**Crystals that contain phosphorus: formation energy, maximum atomic spin moment and volume per atom**

Here we consider 18 crystals that contain phosphorus and report their formation energy, maximum atomic spin moment and volume per atom, which were calculated at the PBE level with VASP 6.6.1. The column for mean atomic mass is derived from the chemical formula rather than from the calculations.

\begin{tabular}{lrrrr}
\hline
crystal & formation energy (eV/atom) & max. spin moment of an atom (μB) & volume per atom (Å³) & mean atomic mass (u) \\
\hline
Mn3Ni20P6 (Fm-3m) & -0.39 & 3.98 & 11.6 & 53 \\
Mn4SnP10 (R3m) & 0.02 & 3.25 & 18.3 & 43 \\
K2LiFeP2 (Ibam) & -0.46 & 2.69 & 22.2 & 34 \\
Na3MnP2 (Ibam) & -0.38 & 2.67 & 21.7 & 31 \\
MnGeP3 (Pnma) & -0.14 & 2.10 & 16.4 & 44 \\
HfMnP (Pnma) & -1.01 & 1.95 & 14.2 & 88 \\
Sr3Fe2Ni4P6 (Immm) & -0.80 & 1.16 & 16.9 & 53 \\
NbV4Cu4P4 (I4/m) & -0.47 & 0.01 & 12.8 & 52 \\
Ta3V7P6 (P-62m) & -0.78 & 0.00 & 13.4 & 68 \\
Ba2Cr2CuP4 (Ibam) & -0.69 & 0.00 & 21.8 & 63 \\
V9Ni2P4 (P4/mbm) & -0.61 & 0.00 & 12.7 & 47 \\
V4CoP (P4/mcc) & -0.39 & 0.00 & 12.7 & 49 \\
Co4SnP10 (R3m) & -0.09 & 0.00 & 16.3 & 44 \\
InCo4P10 (R3m) & -0.07 & 0.00 & 16.3 & 44 \\
Y2CoNi2P5 (Ibam) & -0.81 & 0.00 & 14.8 & 51 \\
Hf4CoP (P4/mcc) & -0.63 & 0.00 & 17.9 & 134 \\
MnSiP (Cmce) & -0.31 & 0.00 & 12.4 & 38 \\
Ti3Ni5P4 (Pm) & -0.93 & 0.00 & 12.2 & 47 \\
\hline
\end{tabular}

The highest formation energy in the table belongs to Mn4SnP10 (0.02 eV/atom), and the lowest to HfMnP (-1.01 eV/atom). On the whole, the mean atomic mass is lower where the formation energy is higher, although the trend is not strict.

Among the departures from this tendency is Mn3Ni20P6. Its formation energy of -0.39 eV/atom exceeds the -0.93 eV/atom of Ti3Ni5P4, whereas its mean atomic mass (53 u) is higher than the 47 u found for Ti3Ni5P4. The mean formation energy is -0.71 eV/atom among the 5 crystals that contain nickel and -0.42 eV/atom among the remaining ones.